### Table of mean nearest-neighbour distance, effective electron mass and formation energy for crystals that contain oxygen

The following entries cover 11 crystals that contain oxygen. Their mean nearest-neighbour distance, effective electron mass and formation energy are calculated values, obtained with r2SCAN+rVV10 in VASP 6.6.1. The mean atomic mass is not a calculated result but follows directly from the formula. It should be borne in mind that calculations of this sort cannot establish whether all of these crystals can be made. Some exist only on paper.

\begin{tabular}{lrrrr}
\hline
crystal & mean nearest-neighbour distance (Å) & electron mass (mₑ) & mean atomic mass (u) & formation energy (eV/atom) \\
\hline
Hf3SnO8 (Pm-3m) & 2.1809 & 0.32 & 65 & -3.347 \\
Ba2HfTiO6 (P4/mmm) & 2.1774 & 0.71 & 60 & -3.670 \\
BaTiO3 (cubic perovskite) & 2.1650 & 0.63 & 47 & -3.533 \\
HfTiPb2O6 (Fm-3m) & 2.1400 & 0.84 & 74 & -2.775 \\
TiSnPb2O6 (Fm-3m) & 2.1334 & 0.29 & 68 & -2.187 \\
Ga2Ge2O5 (P-3m1) & 2.1139 & 0.85 & 41 & -1.309 \\
HfSnO3 (R-3) & 2.0863 & 0.98 & 69 & -2.847 \\
WMo3O8 (Pmm2) & 2.0279 & 0.63 & 50 & -2.100 \\
MgZrGe2O5 (P3m1) & 2.0208 & 0.67 & 38 & -2.111 \\
GaInO3 (Pnma) & 2.0122 & 0.21 & 47 & -2.018 \\
NaReO4 (I4\_1/amd) & 1.8286 & 2.61 & 46 & -1.870 \\
\hline
\end{tabular}

The formation energy and the mean nearest-neighbour distance broadly move in opposite directions: where the former is higher, the latter is usually smaller. The tendency does not hold for Ga2Ge2O5 and MgZrGe2O5. With a formation energy of −1.309 eV/atom, Ga2Ge2O5 exceeds MgZrGe2O5 (−2.111 eV/atom), while its mean nearest-neighbour distance of 2.1139 Å is larger than the 2.0208 Å of MgZrGe2O5. No crystal in the table exceeds the mean nearest-neighbour distance of Hf3SnO8, which is 2.1809 Å, and none falls below that of NaReO4, which is 1.8286 Å.